Table of surface energy and mean nearest-neighbour distance for films with (11-20) faces that contain sulfur

The table lists surface energy and mean nearest-neighbour distance for 9 films with (11-20) faces that contain sulfur. All values were calculated with PET-MAD-S 1.6 in UPET.

| crystal | crystal structure | film | surface energy (J/m²) | mean nearest-neighbour distance (Å) |
|---|---|---|---|---|
| Hg5Te2Se2S(11-20) | R3m | 9.0 Å | 0.155 | 2.620 |
| CdPbS2(11-20) | R-3m | 4.0 Å | 0.248 | 2.561 |
| ZnPbS2(11-20) | R3m | 5.8 Å | 0.371 | 2.401 |
| CdS(11-20) | wurtzite | 4.1 Å | 0.376 | 2.460 |
| LaCuSO(11-20) | P-6m2 | 4.0 Å | 0.425 | 2.149 |
| MgZn3S4(11-20) | P3m1 | 7.7 Å | 0.509 | 2.290 |
| Sn2PbS3(11-20) | P-3m1 | 6.1 Å | 0.515 | 2.669 |
| Sn2SeS(11-20) | R-3m | 6.2 Å | 0.542 | 2.717 |
| Zr2CS(11-20) | P6_3/mmc | 6.8 Å | 2.329 | 2.328 |

No clear link between mean nearest-neighbour distance and surface energy appears in these data.